Listed below are 7 films that contain carbon together with their electron affinity, ionisation energy and minimum direct gap. The values come from HSE06@PBE calculations performed in GPAW. Structural relaxation was carried out beforehand with PBE, and the resulting structures were used without further change.

```
crystal        crystal structure              film  electron affinity (eV)  ionisation energy (eV)  minimum direct gap (eV)
Si3Pb2C5(100)                 C2             3.7 Å                   3.448                    4.40                      1.1
Al2CS(11-20)                P3m1             5.2 Å                   3.375                    5.03                      1.7
SiPbC2(11-20)             P6_3mc             6.8 Å                   3.080                    4.02                      0.9
PbCO3(010)                  Pnma             7.9 Å                   2.853                    8.11                      5.3
Si2CN4(100)                 Aea2            13.8 Å                   2.327                    7.46                      5.2
GeC(10-10)              wurtzite  14.1 Å, H-capped                   1.453                    4.85                      3.4
CaCN2(11-20)                R-3m             9.3 Å                   1.304                    5.14                      4.1
```

A larger minimum direct gap usually goes with a higher ionisation energy in this table. A case that does not fit is the comparison of GeC(10-10) (minimum direct gap 3.4 eV, ionisation energy 4.85 eV) with Al2CS(11-20) (minimum direct gap 1.7 eV, ionisation energy 5.03 eV), where the larger minimum direct gap is accompanied by a lower ionisation energy. Of all entries, PbCO3(010) shows the largest minimum direct gap (5.3 eV). At the other end stands SiPbC2(11-20), with 0.9 eV.